The table below lists the density and mean nearest-neighbour distance of 9 crystals that contain osmium, as calculated with LDA in GPAW 26.7.0. Of the quantities listed, only the mean atomic mass is independent of the calculations, since it is fixed by the formula. With LDA, volumes usually come out slightly smaller than measured. The densities are therefore slightly overestimated.

\begin{tabular}{lrrrr}
\hline
crystal & structure & density (g/cm³) & mean nearest-neighbour distance (Å) & mean atomic mass (u) \\
\hline
CeOs4P12 & Im-3 & 8.2 & 2.357 & 74.87 \\
OsAsP & P2/m & 10.6 & 2.372 & 98.71 \\
YOs2Si2 & I4/mmm & 10.9 & 2.519 & 105.11 \\
AlOs & CsCl type & 13.7 & 2.574 & 108.61 \\
OsSe2 & Pnnm & 10.8 & 2.427 & 116.06 \\
LuOs2Si2 & I4/mmm & 12.9 & 2.508 & 122.32 \\
ZrOs & CsCl type & 14.0 & 2.788 & 140.73 \\
OsRe7 & P-6m2 & 21.9 & 2.698 & 186.71 \\
OsRe & Pmma & 22.5 & 2.666 & 188.22 \\
\hline
\end{tabular}

Of the crystals listed, ZrOs has the largest mean nearest-neighbour distance, at 2.788 Å, and CeOs4P12 the smallest mean nearest-neighbour distance, at 2.357 Å. The mean nearest-neighbour distance and the density rise together in most cases, though not in every pair of crystals. One departure concerns ZrOs and OsRe. With a mean nearest-neighbour distance of 2.788 Å, ZrOs exceeds OsRe (2.666 Å), while its density, at 14.0 g/cm³, is lower than that of OsRe, at 22.5 g/cm³.